Below, 7 films with (110) faces are listed together with their work function and density of states near the Fermi level. All values were computed in GPAW with PBEsol.

| crystal | crystal structure | film | work function (eV) | DOS within 0.2 eV of the Fermi level (states/eV per atom) |
|---|---|---|---|---|
| AlCo(110) | – | 10 Å, Al at the surface | 4.962 | 0.60 |
| Ta(110) | bcc | 11.6 Å | 4.861 | 1.33 |
| AlNi(110) | – | 12 Å, Al at the surface | 4.850 | 0.47 |
| TaWMo(110) | – | 9 Å, Ta at the surface | 4.825 | 0.75 |
| GaPt(110) | – | 10 Å, Ga at the surface | 4.746 | 0.37 |
| Cu(110) | fcc | 10.1 Å | 4.564 | 0.31 |
| HfC(110) | rock salt | 13.0 Å | 3.655 | 0.31 |

Density of states near the Fermi level and work function are positively correlated in this set: crystals whose density of states near the Fermi level is higher mostly have a larger work function. This does not apply to every pair. Ta(110) has a higher density of states near the Fermi level than AlCo(110) (1.33 states/eV per atom and 0.60 states/eV per atom) and nevertheless a smaller work function (4.861 eV and 4.962 eV).